**Computed elastic constant C11, elastic constant C12, density of states near the Fermi level and minimum optical phonon frequency of selected crystals of three elements**

Listed are 6 crystals of three elements together with their elastic constant C11, elastic constant C12, density of states near the Fermi level and minimum optical phonon frequency. The values were calculated in VASP with PBE.

| crystal | structure | C11 (GPa) | C12 (GPa) | DOS within 0.2 eV of the Fermi level (states/eV per atom) | min. optical phonon at Γ (cm⁻¹) |
|---|---|---|---|---|---|
| Hf3BC2 | I4/mmm | 398.4 | 142.76 | 0.27 | 123 |
| Ta2NbC3 | P-3m1 | 582.8 | 164.62 | 0.31 | 103 |
| ScSn3N4 | Pm-3m | 226.1 | 104.68 | 0.38 | 80 |
| Mg3ZnIn2 | P-62m | 57.2 | 30.56 | 0.38 | 68 |
| MgNi3Si | Pm-3m | 270.4 | 20.96 | 0.61 | -150 |
| TiInO3 | cubic perovskite | 274.4 | 121.64 | 0.28 | -182 |

A tendency can be seen for the elastic constant C12 to be lower in those crystals whose density of states near the Fermi level is higher. An exception is Ta2NbC3 compared with Hf3BC2: its density of states near the Fermi level is higher, 0.31 states/eV per atom against 0.27 states/eV per atom, yet its elastic constant C12, 164.62 GPa, is higher than the 142.76 GPa of Hf3BC2. At the upper end of the density of states near the Fermi level values stands MgNi3Si, with 0.61 states/eV per atom. At the lower end stands Hf3BC2, with 0.27 states/eV per atom.

In the table below, a negative frequency denotes an imaginary mode. Its presence indicates that the structure is not stable in this form.